Crystals of three elements: minimum optical phonon frequency and mean nearest-neighbour distance

This table holds calculated values of minimum optical phonon frequency and mean nearest-neighbour distance for 6 crystals of three elements. The calculations used CHGNet 0.3.0 and were run in the chgnet package.

```
crystal  structure  min. optical phonon at Γ (cm⁻¹)  mean nearest-neighbour distance (Å)
Ti2MnFe     P4/mmm                           138.93                               2.5638
ScInO3         R3c                           113.51                               2.0976
ScAl3C3   P6_3/mmc                            57.27                               2.0734
Ta3VO8        P2/m                            53.59                               1.9761
Ga4Sb3P      P-43m                            47.34                               2.5083
Hg2TeSe        R3m                            10.85                               2.7763
```

The minimum optical phonon frequency spans from 10.85 cm⁻¹ for Hg2TeSe to 138.93 cm⁻¹ for Ti2MnFe. Across the table, the minimum optical phonon frequency and the mean nearest-neighbour distance vary without a clear connection.